# Elastic constant C33 and shear modulus for a set of crystals that contain iron

Using PET-OMat-S in UPET 0.3.1, I worked out the elastic constant C33 and shear modulus for 15 crystals that contain iron, and these calculated values make up the table below.

\begin{tabular}{lrrr}
\hline
crystal & structure & C33 (GPa) & shear modulus (GPa) \\
\hline
Fe2Ir7 & P-31m & 430.2 & 170.8 \\
Mn3Fe8Co & R32 & 371.4 & 124.8 \\
Fe4CoNi2 & R-3m & 332.1 & 47.9 \\
FeNi2 & I4/mmm & 245.2 & 83.5 \\
HfZnFe2O6 & R3 & 238.2 & 67.0 \\
AlFe2Co3 & P4/mmm & 238.2 & 89.1 \\
Fe5Co3Pd2 & P4/mmm & 229.7 & 70.6 \\
Fe3Co4Ni2Sn3 & P-3m1 & 225.5 & 23.7 \\
ScTaFe4 & P6\_3mc & 219.6 & 64.5 \\
Fe2Ni2Pd5Si & P4/mmm & 194.4 & 55.8 \\
Fe5Co4Ni & P4/mmm & 185.7 & 54.2 \\
ScTaFe3Pt3 & P-4m2 & 163.3 & 64.7 \\
CaYFe2O5 & P4/mmm & 140.2 & 46.7 \\
MnFeTe2 & P-3m1 & 95.9 & 40.5 \\
LiFeAsO4 & I-4 & 54.2 & 15.8 \\
\hline
\end{tabular}

The data suggest that the shear modulus tends to increase with the elastic constant C33, even if not every crystal follows this. Fe4CoNi2 goes against this. Its elastic constant C33 is higher than that of Fe5Co3Pd2 (332.1 GPa against 229.7 GPa), yet its shear modulus is lower (47.9 GPa against 70.6 GPa). Looking at the shear modulus, the two ends of the range are Fe2Ir7 at 170.8 GPa and LiFeAsO4 at 15.8 GPa.

The calculations say nothing about whether all these crystals can be made, and a number of them exist only on paper.